Crystals that contain germanium and their calculated Fermi velocity and volume per atom

We consider 7 crystals that contain germanium. Their Fermi velocity and volume per atom were calculated at the PBE level with CP2K and are listed in the table.

| crystal | structure | mean Fermi velocity (×10⁵ m/s) | volume per atom (Å³) |
|---|---|---|---|
| ZrTaGe2 | Pmm2 | 5.64 | 18.4 |
| ZrNiGe2 | Immm | 4.17 | 17.3 |
| WGe | WC type | 4.76 | 16.2 |
| Ca2CuGe | Amm2 | 3.70 | 25.4 |
| TaGe2 | I4/mmm | 7.72 | 16.6 |
| LiPd2Ge | Heusler | 6.81 | 14.3 |
| YGe | Cmcm | 4.59 | 23.1 |

- The values of the volume per atom span a range between LiPd2Ge, at 14.3 Å³, and Ca2CuGe, at 25.4 Å³.
- As a rule, though not without exceptions, the crystals with the higher Fermi velocities show the smaller volumes per atom.
- ZrTaGe2 runs against this trend. Its Fermi velocity is higher than that of ZrNiGe2 (5.64 ×10⁵ m/s against 4.17 ×10⁵ m/s), yet its volume per atom is larger (18.4 Å³ against 17.3 Å³).